## Change in volume per atom and distance to the site's neighbours of point defects in crystals that contain sulfur

Here are 7 point defects in crystals that contain sulfur with their change in volume per atom and distance to the site's neighbours. The values come from PBEsol calculations run in CP2K 2026.2.

| crystal | crystal structure | defect | change in volume (%) | mean distance to neighbours (Å) |
|---|---|---|---|---|
| Pb2SeS | R-3m | 14.3% P | -0.7 | 2.9364 |
| Al2CdS4 | I-4 | 25% Si | 1.9 | 2.1534 |
| Sc2CdS4 | spinel | Ca-doped, cell of 28 atoms | 1.7 | 2.6291 |
| CuInS2 | I-42d | 25% Li | -3.1 | 2.4004 |
| PbS2 | I4/mcm | Br-doped, cell of 24 atoms | 2.0 | 2.7793 |
| AlAgS2 | P3m1 | 11.1% Ge | 1.0 | 2.5330 |
| CdAg2SnSe2S2 | Fmm2 | O-doped, cell of 32 atoms | -2.5 | 2.2518 |

The change in volume per atom runs from -3.1 % for CuInS2 with 25% Li up to 2.0 % for Br-doped PbS2. Within this table, knowing the change in volume per atom doesn't help much in guessing the distance to the site's neighbours.